The table below lists the mean nearest-neighbour distance, surface energy and minimum direct gap of 12 films with (11-20) faces, all calculated with r2SCAN in the unnamed code.

```json
[
  {"crystal": "ZnMoN2(11-20)", "crystal structure": "P6_3/mmc", "film": "5.8 Å", "mean nearest-neighbour distance (Å)": 1.912, "surface energy (J/m²)": 2.7, "minimum direct gap (eV)": 0.31},
  {"crystal": "Al2CS(11-20)", "crystal structure": "R3m", "film": "5.2 Å", "mean nearest-neighbour distance (Å)": 1.987, "surface energy (J/m²)": 1.5, "minimum direct gap (eV)": 0.31},
  {"crystal": "Si9Pb(11-20)", "crystal structure": "R3m", "film": "5.9 Å", "mean nearest-neighbour distance (Å)": 2.327, "surface energy (J/m²)": 1.1, "minimum direct gap (eV)": 0.33},
  {"crystal": "AlInCu2O4(11-20)", "crystal structure": "P-3m1", "film": "4.7 Å", "mean nearest-neighbour distance (Å)": 1.852, "surface energy (J/m²)": 1.1, "minimum direct gap (eV)": 0.56},
  {"crystal": "Y3In2N5(11-20)", "crystal structure": "R-3m", "film": "3.4 Å", "mean nearest-neighbour distance (Å)": 2.141, "surface energy (J/m²)": 1.7, "minimum direct gap (eV)": 1.01},
  {"crystal": "GaIn2As3(11-20)", "crystal structure": "P3m1", "film": "10.7 Å", "mean nearest-neighbour distance (Å)": 2.533, "surface energy (J/m²)": 0.6, "minimum direct gap (eV)": 1.07},
  {"crystal": "MgGeN2(11-20)", "crystal structure": "P3m1", "film": "9.6 Å", "mean nearest-neighbour distance (Å)": 1.850, "surface energy (J/m²)": 1.2, "minimum direct gap (eV)": 1.19},
  {"crystal": "HgZnTe2(11-20)", "crystal structure": "R3m", "film": "11.1 Å", "mean nearest-neighbour distance (Å)": 2.668, "surface energy (J/m²)": 0.2, "minimum direct gap (eV)": 1.21},
  {"crystal": "Li2NbBiO6(11-20)", "crystal structure": "R-3", "film": "10.4 Å", "mean nearest-neighbour distance (Å)": 1.942, "surface energy (J/m²)": 1.1, "minimum direct gap (eV)": 1.50},
  {"crystal": "In4AsP3(11-20)", "crystal structure": "P3m1", "film": "4.2 Å", "mean nearest-neighbour distance (Å)": 2.501, "surface energy (J/m²)": 0.5, "minimum direct gap (eV)": 2.25},
  {"crystal": "GaBiTeO6(11-20)", "crystal structure": "P312", "film": "5.2 Å", "mean nearest-neighbour distance (Å)": 1.891, "surface energy (J/m²)": 1.1, "minimum direct gap (eV)": 2.71},
  {"crystal": "MgZnSeS(11-20)", "crystal structure": "P3m1", "film": "8.1 Å", "mean nearest-neighbour distance (Å)": 2.361, "surface energy (J/m²)": 0.4, "minimum direct gap (eV)": 3.22}
]
```

On the whole, the minimum direct gap was smaller where the surface energy was higher, although the tendency was not strict. Comparing GaBiTeO6(11-20) with HgZnTe2(11-20) went against the tendency: the surface energy of GaBiTeO6(11-20) was higher (1.1 J/m² against 0.2 J/m²), yet its minimum direct gap was larger (2.71 eV against 1.21 eV).